Computed net spin moment per atom and mean nearest-neighbour distance for a set of crystals of space group R-3m

Using the unnamed code, we computed the net spin moment per atom and mean nearest-neighbour distance of 11 crystals of space group R-3m at the PBE level. The results are listed in the table.

| crystal | net moment per atom (μB) | mean nearest-neighbour distance (Å) |
|---|---|---|
| Fe4Co3 | 2.2 | 2.502 |
| Mn3Cr3O8 | 1.6 | 2.021 |
| Co5Ag2 | 1.2 | 2.492 |
| Mn2Co4HgGe | 1.1 | 2.440 |
| InCo4Ni2Sb | 0.7 | 2.536 |
| Co2Cu3 | 0.6 | 2.511 |
| AlCoAg2 | 0.4 | 2.780 |
| K4CrPtF12 | 0.1 | 2.143 |
| Mn3SnP | 0.0 | 2.342 |
| Mn3SnO | 0.0 | 2.204 |
| Mn3SnC | 0.0 | 2.115 |

The mean nearest-neighbour distance ranges from 2.021 Å for Mn3Cr3O8 to 2.780 Å for AlCoAg2. We find no evident connection between the net spin moment per atom and the mean nearest-neighbour distance for this set of crystals.